**Calculated maximum gap near the Fermi level and maximum atomic spin moment of point defects in crystals that contain titanium**

Below are the calculated maximum gap near the Fermi level and maximum atomic spin moment of 9 point defects in crystals that contain titanium. All values were obtained with PBE in CP2K. The geometries used here had been relaxed with PBEsol.

```
crystal    crystal structure                                      defect  max. gap near the Fermi level (eV)  max. spin moment of an atom (μB)
TiSi3C4                 Pmm2  Si vacancy (site 2 of 2), cell of 31 atoms                                 0.4                             0.759
ZrHfTi2O8               Cmm2                                     12.5% P                                 0.5                             0.828
TiNi2O4               spinel                                      25% Al                                 0.9                             1.480
HfTi3O8                 P2/m                   V-doped, cell of 24 atoms                                 1.0                             1.074
Mg2Ti3O8              P6_3mc  Mg vacancy (4-fold site), cell of 25 atoms                                 1.8                             0.668
SrTiO3      cubic perovskite                Sr vacancy, cell of 34 atoms                                 1.8                             0.132
TiSi5N8                   Pm                   S-doped, cell of 28 atoms                                 2.0                             0.744
HfTiO4              P2_12_12                                     12.5% F                                 2.8                             0.577
ZrHf2TiO8              P-42m                Zr vacancy, cell of 47 atoms                                 3.0                             0.290
```

As a rule, though with exceptions, the crystals with a larger maximum atomic spin moment have a smaller maximum gap near the Fermi level. The tendency does not hold for TiNi2O4 with 25% Al and the Si vacancy in TiSi3C4. Although TiNi2O4 with 25% Al has the larger maximum atomic spin moment, 1.480 μB compared with 0.759 μB, its maximum gap near the Fermi level of 0.9 eV is larger than the 0.4 eV of the Si vacancy in TiSi3C4.